For 18 crystals that contain selenium, the table gives minimum direct gaps. The values come from HSE06+D3(BJ) calculations that I run in VASP 6.6.1. For the structures, I rely on relaxations done with r2SCAN before the present calculations. No calculation goes into the mean atomic mass. The formula fixes it.

| crystal | structure | mean atomic mass (u) | minimum direct gap (eV) |
|---|---|---|---|
| Na4SeSO8 | F222 | 23.6 | 5.95 |
| Mg5Zn3Se4S4 | Cm | 47.6 | 3.04 |
| Mg5TeSeS3 | Imm2 | 42.4 | 2.94 |
| ZnSe | wurtzite | 72.2 | 2.49 |
| ZnSe | zinc blende | 72.2 | 2.43 |
| Zn5TeSeS3 | Imm2 | 63.0 | 2.19 |
| Zn3Cd5Se4S4 | Cm | 75.1 | 1.80 |
| Cd5TeSeS3 | Imm2 | 86.5 | 1.40 |
| Zn4TeSeS2 | P3m1 | 66.5 | 1.28 |
| MgHgSe2 | P3m1 | 95.7 | 1.15 |
| ZnCd5Se6 | C2/m | 91.8 | 0.89 |
| Cd4TeSeS2 | P3m1 | 90.0 | 0.83 |
| Cd4Hg2Se5S | P3m1 | 106.5 | 0.79 |
| ZnHgSe2 | P3m1 | 106.0 | 0.78 |
| CdHgSeS | R3m | 106.0 | 0.69 |
| Zn3Hg5Se4S4 | Cm | 102.7 | 0.65 |
| ZnHgTeSe | P3m1 | 118.1 | 0.61 |
| HgCdSe2 | P3m1 | 117.7 | 0.58 |

The minimum direct gap and the mean atomic mass mostly run against each other. A larger minimum direct gap usually comes with a lower mean atomic mass. Against this tendency, Cd4Hg2Se5S has a larger minimum direct gap than Zn3Hg5Se4S4 (0.79 eV against 0.65 eV) and yet a higher mean atomic mass (106.5 u against 102.7 u). I find the same kind of exception when I compare ZnSe (wurtzite) with Zn5TeSeS3. With 2.49 eV against 2.19 eV, ZnSe (wurtzite) has the larger minimum direct gap, and still its mean atomic mass is higher: 72.2 u, where Zn5TeSeS3 gives 63.0 u.